The table summarizes the ionisation energy and band gap computed for 15 films that contain tellurium, using the LDA method as implemented in GPAW 26.7.0. Prior to these calculations, all structures were relaxed with PBEsol.

```
crystal            crystal structure                    film  ionisation energy (eV)  band gap (eV)
PbTe(110)                  rock salt                  11.4 Å                     4.8           0.21
MnTe(11-20)                 wurtzite                   4.4 Å                     4.8           0.28
SnPb2Te2Se(10-10)              P-3m1                  15.4 Å                     4.6           0.40
Sn2Pb3Te3Se2(010)               Imm2                  12.5 Å                     4.3           0.59
GeTe(11-20)                      R3m                  12.5 Å                     4.8           0.63
InAuTe2(11-20)                  P3m1                   6.8 Å                     5.1           0.66
Cd2HgTe2Se(11-20)               P3m1                   6.7 Å                     5.4           1.12
AlAuTe2(11-20)                  P3m1                   8.8 Å                     5.2           1.13
TlBiTeSe(11-20)                  R3m                   4.4 Å                     5.0           1.16
LiBiTeSe(100)                 Pmn2_1                   4.4 Å                     5.1           1.17
CdTe(10-10)                 wurtzite                   7.9 Å                     5.5           1.28
HgCdTe2(11-20)                  P3m1                   6.9 Å                     5.5           1.36
Zn2TeSe(110)                       –  8 Å, Te at the surface                     5.2           1.62
MgZnCdTe3(10-10)              P6_3mc                   7.7 Å                     5.6           1.63
MgCdTe2(110)                   I-42d                  11.4 Å                     5.7           1.78
```

In most cases, the band gap is larger where the ionisation energy is higher. One counterexample is found in PbTe(110), whose ionisation energy is higher than that of Sn2Pb3Te3Se2(010) (4.8 eV against 4.3 eV) while its band gap is smaller (0.21 eV against 0.59 eV). Another deviation is observed for Cd2HgTe2Se(11-20) relative to LiBiTeSe(100). The ionisation energy of Cd2HgTe2Se(11-20) is higher, at 5.4 eV compared with 5.1 eV, whereas its band gap is smaller, at 1.12 eV compared with 1.17 eV. When the crystals are divided according to whether they contain lead, mean band gaps of 0.40 eV (for the 3 that do) and 1.15 eV (for the others) are obtained.